## Crystals of space group Cm: calculated density, band gap and volume per atom

The following table summarises density, band gap and volume per atom for 6 crystals of space group Cm. The values were computed in CP2K 2026.2 at the LDA level. Mean atomic masses are given for reference and were obtained from the formulae, not from the calculations.

| crystal | density (g/cm³) | mean atomic mass (u) | band gap (eV) | volume per atom (Å³) |
|---|---|---|---|---|
| Al3Ga2As2N3 | 4.8 | 41 | 0.00 | 14.216 |
| Al3B3PN5 | 2.6 | 18 | 0.99 | 11.596 |
| Si2Ge9Sn | 5.2 | 69 | 0.15 | 22.212 |
| AlGa3Sb2N2 | 5.8 | 63 | 0.00 | 18.030 |
| In2Ag2Si | 8.2 | 95 | 0.00 | 19.209 |
| Mg3Zn2CdO6 | 4.6 | 34 | 1.43 | 12.289 |

A higher density mostly goes with a smaller band gap. One departure from this is found for Si2Ge9Sn compared with Al3Ga2As2N3. The density is higher for Si2Ge9Sn (5.2 g/cm³ against 4.8 g/cm³), but the band gap is larger (0.15 eV against 0.00 eV). Whether each of these crystals can actually be made is not established by such calculations, and some exist only on paper.